## Computed volume per atom and Poisson's ratio for crystals of three elements

The table below lists the volume per atom and Poisson's ratio of 17 crystals of three elements, all calculated with PBEsol in Quantum ESPRESSO.

```
crystal   structure  volume per atom (Å³)  Poisson's ratio
RbK3H4        Pm-3m                  22.8           0.2044
GeSnSe2      P4/mmm                  24.0           0.2359
Ga3As2P        P3m1                  21.8           0.2473
BaAuSb     P6_3/mmc                  30.1           0.2599
AlBN2          P3m1                   8.2           0.2606
ZnSiN2         R-3m                   8.5           0.2850
In3BSb4       P-43m                  29.6           0.2994
In2IBr         Amm2                  32.6           0.3027
Cd3SnS4      P4/mmm                  20.6           0.3036
SiSn3O8        Immm                  11.1           0.3082
Al3NiCu2      P-3m1                  12.4           0.3162
AgBO2         I-42d                   9.1           0.3227
MgZnCu2     Heusler                  13.3           0.3403
CaPbF4         R-3m                  15.2           0.3424
ZrGeC2          R3m                  14.1           0.3729
CdHgS2           Cm                  25.1           0.3763
Cu4ICl3       P-43m                  20.2           0.4007
```

Of all the entries, Cu4ICl3 reaches the highest Poisson's ratio (0.4007), while RbK3H4 has the lowest Poisson's ratio (0.2044). In this table, the Poisson's ratio shows no clear dependence on the volume per atom.